# Calculated mean nearest-neighbour distances for crystals of three elements

The table lists the mean nearest-neighbour distances of 14 crystals of three elements, calculated with GFN1-xTB in tblite 0.8.0. One column is not a calculated result: the mean atomic mass, which is fixed by the formula.

```
crystal,mean atomic mass (u),mean nearest-neighbour distance (Å)
ZrTi3N4 (P4/mmm),36.4,2.0346
Si2Ge3Sn3 (Fmm2),78.8,2.5073
LiMo3S6 (P-3m1),48.7,2.4532
Al2In3As5 (R3m),77.3,2.5067
Ga7As5N2 (R3m),63.6,2.2961
B4As3N (Pmm2),35.3,1.8293
Ga4In3P7 (R3m),60.0,2.4472
Ge6SnPb (P3m1),95.2,2.5617
Ga3PO7 (R3m),32.0,1.7312
Ga4SbN3 (P-43m),55.3,2.1622
Ge6SnC (Pm),70.8,2.3019
B8PN7 (Fmm2),13.5,1.4879
In6AsP5 (C222),76.6,2.5875
W4Se3S5 (Pm),94.4,2.4406
```

Of all the crystals listed, In6AsP5 has the largest mean nearest-neighbour distance (2.5875 Å) and B8PN7 the smallest (1.4879 Å). A larger mean nearest-neighbour distance mostly goes with a higher mean atomic mass in this table. The tendency does not hold for LiMo3S6 and Ga7As5N2: LiMo3S6 has the larger mean nearest-neighbour distance, 2.4532 Å against 2.2961 Å, but a lower mean atomic mass, 48.7 u against 63.6 u.